Calculated values of elastic constant C44, elastic constant C12 and mean nearest-neighbour distance for crystals that contain hafnium

This table gives the elastic constant C44, elastic constant C12 and mean nearest-neighbour distance of 12 crystals that contain hafnium. All values were calculated with SevenNet-0 using SevenNet.

\begin{tabular}{lrrrr}
\hline
crystal & structure & C44 (GPa) & C12 (GPa) & mean nearest-neighbour distance (Å) \\
\hline
HfTaO4 & P4/mmm & 56.92 & 262 & 2.1808 \\
Hf3NbAl12 & Im-3m & 29.20 & 100 & 2.8624 \\
HfVCoSi2 & I-4m2 & 56.75 & 185 & 2.4504 \\
HfTaO4 & P-4m2 & 28.36 & 222 & 2.0452 \\
HfC & zinc blende & 40.21 & 145 & 2.1838 \\
Zr3HfAlInN2 & P3m1 & 47.81 & 98 & 2.4576 \\
Hf2MoCN2 & P-3m1 & 105.61 & 215 & 2.2409 \\
HfVMoC2 & R3m & 67.60 & 178 & 2.1321 \\
Hf2Sb2O7 & Fd-3m & 62.90 & 106 & 2.1403 \\
HfPd5 & F-43m & 38.15 & 134 & 2.7433 \\
BaSrHfTiO6 & P4/nmm & 93.29 & 105 & 2.1766 \\
HfWN2 & P-3m1 & 82.13 & 343 & 2.2090 \\
\hline
\end{tabular}

The elastic constants C44 show no clear dependence on the mean nearest-neighbour distances in this table. In this set, the elastic constant C44 is highest for Hf2MoCN2 and lowest for HfTaO4 (P-4m2).